### Computed band gap, density and formation energy for a set of crystals that contain yttrium

The following table holds the band gap, density and formation energy of 16 crystals that contain yttrium. The values come from calculations in the unnamed code with PBEsol.

| crystal | band gap (eV) | density (g/cm³) | formation energy (eV/atom) |
|---|---|---|---|
| ThYP4 (Pmn2_1) | 0.0 | 6.3 | -1.061 |
| YGa6InN8 (C2/m) | 0.0 | 7.2 | -0.237 |
| YNiBC (P4/nmm) | 0.0 | 6.0 | -0.569 |
| YFeSi (P4/nmm) | 0.0 | 5.6 | -0.715 |
| NaYAg5Ir5 (Cmm2) | 0.0 | 12.2 | 0.191 |
| YAu (CsCl type) | 0.0 | 10.6 | -0.872 |
| Y5AuTe4 (I4/m) | 0.0 | 6.9 | -1.294 |
| Y3Ag4 (R-3) | 0.0 | 7.4 | -0.317 |
| Y3Al2N5 (Immm) | 0.5 | 5.3 | -1.319 |
| Y2AlGaN4 (R3m) | 0.5 | 5.9 | -1.107 |
| YSc2InN4 (P2/m) | 0.7 | 5.9 | -1.403 |
| Y3AlGa2In2N8 (Cm) | 1.3 | 6.7 | -0.734 |
| Y2Si2S7 (C2/m) | 1.3 | 2.9 | -1.200 |
| Y3Si5N9O (Pbcm) | 2.5 | 4.3 | -1.659 |
| YNbO4 (C2/c) | 3.6 | 5.6 | -3.251 |
| YInF6 (P4/mmm) | 4.4 | 3.5 | -3.282 |

Across the table, the density mostly decreases as the band gap increases. Y3AlGa2In2N8 and YFeSi depart from this tendency. The band gap of Y3AlGa2In2N8 is larger (1.3 eV against 0.0 eV), but its density is higher (6.7 g/cm³ against 5.6 g/cm³). Of all entries, NaYAg5Ir5 has the highest density (12.2 g/cm³) and Y2Si2S7 the lowest density (2.9 g/cm³).